Here are calculated values for 14 aluminium-doped crystals that contain germanium, covering maximum gap near the Fermi level and distance to the site's neighbours, obtained with PBEsol using VASP.

| crystal | crystal structure | defect | max. gap near the Fermi level (eV) | mean distance to neighbours (Å) |
|---|---|---|---|---|
| Hf2NiPtGe2 | R3m | Al-doped, cell of 24 atoms | 0.7 | 2.57 |
| Si5Ge | P2/m | Al-doped, cell of 24 atoms | 0.2 | 2.43 |
| Si4GeC5 | P3m1 | Al-doped, cell of 40 atoms | 1.1 | 1.97 |
| GeSn3O8 | Cmmm | Al-doped, cell of 24 atoms | 1.4 | 1.95 |
| GeSnO4 | P-42_1m | Al-doped, cell of 24 atoms | 1.5 | 1.94 |
| Cd2GeSnO6 | R3 | Al-doped, cell of 40 atoms | 1.0 | 1.93 |
| SiGeO4 | P-42_1m | Al-doped, cell of 24 atoms | 3.4 | 1.88 |
| Ge2SnN4 | P2_1/m | Al-doped, cell of 28 atoms | 1.2 | 1.87 |
| Si3Ge3N8 | P3 | Al-doped, cell of 28 atoms | 3.6 | 1.85 |
| Ge3N4 | P6_3/m | Al-doped, cell of 28 atoms | 2.2 | 1.85 |
| Si5GeN8 | Pm | Al-doped, cell of 28 atoms | 3.8 | 1.82 |
| TiGeO3 | – | Al-doped, sheet, cell of 30 atoms | 1.7 | 1.81 |
| Na2GeO3 | Cmc2_1 | Al-doped, cell of 36 atoms | 2.9 | 1.76 |
| Si3GeO8 | P-4 | Al-doped, cell of 24 atoms | 4.8 | 1.74 |

The maximum gap near the Fermi level and the distance to the site's neighbours broadly run against each other here: where the first is larger, the second is usually smaller. The trend breaks for Al-doped SiGeO4 relative to Al-doped TiGeO3, where a larger maximum gap near the Fermi level (3.4 eV rather than 1.7 eV) comes with a distance to the site's neighbours that is larger, namely 1.88 Å rather than 1.81 Å. The distance to the site's neighbours is largest for Al-doped Hf2NiPtGe2, at 2.57 Å, and smallest for Al-doped Si3GeO8, at 1.74 Å.